This table holds band gap and formation energy of 16 crystals that contain germanium. None of it is measured. I calculated everything with MS1 in VASP.

```
crystal    structure  band gap (eV)  formation energy (eV/atom)
Si3GeN4O2         P1            4.9                       -1.42
SiGeN2O         P2_1            4.4                       -1.15
SiGe3N4O2         P1            3.8                       -0.89
BeGeN2         I-42d            3.7                       -0.70
Ge2N2O        Cmc2_1            3.3                       -0.62
MgGeN2         I-42d            3.1                       -0.63
MgGeP2         I-42d            2.0                       -0.39
Cd2SiGeP4        I-4            1.8                       -0.16
Al2GeSe        I-42d            1.7                       -0.42
MgGeAs2        I-42d            1.2                       -0.33
Si9Ge            I-4            1.1                        0.01
Zr2HfGeS8       C222            0.9                       -1.12
Pd3Ge         I4/mcm            0.0                       -0.50
Ir3Ge         I4/mcm            0.0                       -0.10
GeSnAs2        I-42d            0.0                        0.17
GePbAs2        I-42d            0.0                        0.12
```

Where the formation energy is higher, the band gap is mostly smaller. One exception: MgGeP2 has a higher formation energy than Zr2HfGeS8, -0.39 eV/atom against -1.12 eV/atom, but its band gap is larger, 2.0 eV against 0.9 eV. A further case is Cd2SiGeP4 and Pd3Ge. Cd2SiGeP4 has a higher formation energy than Pd3Ge (-0.16 eV/atom vs. -0.50 eV/atom), while its band gap is larger (1.8 eV vs. 0.0 eV). Mean formation energy: -1.02 eV/atom for the 4 crystals that contain oxygen, -0.34 eV/atom for the rest.